**Results for crystals of space group R3m: minimum direct gaps**

Calculated values of minimum direct gaps follow for 8 crystals of space group R3m. Method: PBEsol. Program: FLEUR MaX-R8.1. The crystal structures were relaxed beforehand with PBE. Unlike the other columns, mean atomic mass is not a calculated value. It is set by the formula.

| crystal | mean atomic mass (u) | minimum direct gap (eV) |
|---|---|---|
| Nb2MnCoSb2 | 91 | 0.29 |
| Zn2TeSe | 84 | 0.39 |
| MgHgS2 | 72 | 0.62 |
| Y2ScInN4 | 49 | 1.47 |
| ZnS | 49 | 1.91 |
| ScGa2InN4 | 44 | 1.54 |
| Si3Ge | 39 | 0.97 |
| SrTiO3 | 37 | 2.60 |

In most cases, a higher mean atomic mass goes with a smaller minimum direct gap. Compare ZnS and Si3Ge. Mean atomic mass: 49 u and 39 u. Minimum direct gap: 1.91 eV and 0.97 eV. So ZnS has the higher mean atomic mass but the larger minimum direct gap. The minimum direct gap of SrTiO3 is the largest in the set (2.60 eV). The minimum direct gap of Nb2MnCoSb2 is the smallest (0.29 eV).